# Computed change in volume per atom and distance to the site's neighbours for point defects in crystals that contain bismuth

The table below lists the change in volume per atom and distance to the site's neighbours of 20 point defects in crystals that contain bismuth, calculated with PBEsol in VASP.

| crystal | crystal structure | defect | change in volume (%) | mean distance to neighbours (Å) |
|---|---|---|---|---|
| Bi3SbTe4Se2 | Cm | 12.5% As | -3.000 | 2.848 |
| PtBi | NiAs type | 25% Sn | -2.697 | 2.819 |
| BaBiO3 | C2/m | 16.7% N | -2.401 | 2.120 |
| RbKTl4Bi2 | R-3m | 25% Sn | -1.557 | 3.432 |
| InBiO3 | R32 | 12.5% Zn | -1.293 | 2.196 |
| NaBiSeS | R3m | Zn-doped, cell of 28 atoms | -1.072 | 2.852 |
| K3Bi | P6_3/mmc | Se-doped, cell of 24 atoms | -0.758 | 3.808 |
| NaBi | P4/mmm | Cd-doped, cell of 32 atoms | -0.588 | 3.370 |
| CuBi | NiAs type | Sb-doped, cell of 32 atoms | -0.557 | 2.734 |
| CaMg2Bi2 | P-3m1 | Sn-doped, cell of 30 atoms | -0.535 | 2.997 |
| InBi | P4/nmm | 6.25% Ge | -0.322 | 3.422 |
| BaMg2Bi2 | P-3m1 | Sn-doped, cell of 30 atoms | -0.313 | 2.884 |
| BiSb3 | R3m | Sn-doped, cell of 28 atoms | -0.014 | 3.098 |
| Ba2Bi | I4/mmm | 25% Sn | 0.054 | 3.663 |
| ZrCoBi | half-Heusler | 6.25% Fe | 0.113 | 2.651 |
| AgBiSe2 | R-3m | 7.14% Sb | 0.593 | 2.932 |
| Cu2AuBi3 | P-3m1 | 25% Li | 0.805 | 2.851 |
| Sc2Ni2BiSb | R3m | Pt-doped, cell of 24 atoms | 1.911 | 2.711 |
| LiBiCl6 | R-3 | Na-doped, cell of 32 atoms | 2.641 | 2.789 |
| Ti4Bi2O11 | C2/m | 9.09% P | 11.989 | 2.640 |

Among these crystals, Ti4Bi2O11 with 9.09% P shows the largest change in volume per atom (11.989 %), while Bi3SbTe4Se2 with 12.5% As shows the smallest (-3.000 %). The distance to the site's neighbours and the change in volume per atom of these crystals show no evident connection. For the 3 crystals that contain oxygen, the mean change in volume per atom comes to 2.765 %, whereas the other crystals average -0.312 %.